# Calculated defect formation energy, maximum shift of a host atom and outward shift of the neighbours for point defects in crystals that contain arsenic

For 15 point defects in crystals that contain arsenic, the defect formation energy, maximum shift of a host atom and outward shift of the neighbours were computed at the PET-OMAD-S level in UPET and are listed here.

```
crystal      crystal structure                                                       defect  defect formation energy (eV)  max. shift of a host atom (Å)  mean outward shift of neighbours (Å)
BaAg2As2                I4/mmm                          Ag-on-As antisite, cell of 25 atoms                           0.6                            0.1                                -0.022
AlGaAsN                   P3m1                          Ga-on-Al antisite, cell of 36 atoms                           0.6                            0.0                                 0.002
TaSiAs                  P4/nmm                          As-on-Si antisite, cell of 24 atoms                           0.7                            0.1                                 0.032
ZnGeAs2                    R3m                          As-on-Ge antisite, cell of 28 atoms                           0.8                            0.1                                 0.050
KZn4As3                 P4/mmm            Zn-on-As antisite (8-fold site), cell of 32 atoms                           1.1                            0.1                                -0.135
GaB2As2N                  P3m1                           B-on-Ga antisite, cell of 54 atoms                           1.5                            0.3                                -0.305
Al5Sb2As2P                  Cm  As-on-Al antisite (next to 3 As and 1 Sb), cell of 30 atoms                           1.9                            0.1                                 0.099
Al5GaSb2As4                 Cm            As-on-Al antisite (site 3 of 5), cell of 24 atoms                           2.0                            0.1                                 0.099
In3Sb2As                  P3m1                                 As vacancy, cell of 23 atoms                           2.1                            1.0                                -0.281
In2SbAs                  P-4m2                                 As vacancy, cell of 31 atoms                           2.2                            0.6                                -0.404
GaInAs2                    R3m                                 Ga vacancy, cell of 27 atoms                           2.3                            2.2                                -0.597
AlIn2As2N                 Imm2                                 Al vacancy, cell of 29 atoms                           2.6                            0.7                                 0.681
Ga3InAs4                  Amm2                                 In vacancy, cell of 31 atoms                           2.6                            0.5                                -0.419
LiAuAsCl                  Pmmn                          Au-on-Cl antisite, cell of 32 atoms                           3.0                            0.7                                 0.136
Ba7Ga4As9                 Pmmn                   Ba vacancy (7-fold site), cell of 39 atoms                           4.0                            0.4                                -0.017
```

Crystals with a higher defect formation energy mostly had a larger maximum shift of a host atom as well, though not in every case. The Ba vacancy in Ba7Ga4As9 and the As vacancy in In3Sb2As went against the tendency. The defect formation energy was higher for the Ba vacancy in Ba7Ga4As9 (4.0 eV) than for the As vacancy in In3Sb2As (2.1 eV), while the maximum shift of a host atom of the Ba vacancy in Ba7Ga4As9 (0.4 Å) was smaller than that of the As vacancy in In3Sb2As (1.0 Å). Another case that did not fit was the Au-on-Cl antisite in LiAuAsCl compared with the Ga vacancy in GaInAs2. With 3.0 eV, the Au-on-Cl antisite in LiAuAsCl had the higher defect formation energy of the two (the Ga vacancy in GaInAs2: 2.3 eV). Its maximum shift of a host atom, however, was smaller, with 0.7 Å for the Au-on-Cl antisite in LiAuAsCl and 2.2 Å for the Ga vacancy in GaInAs2. The defects were neutral, and their energies are for atoms exchanged with the pure elements.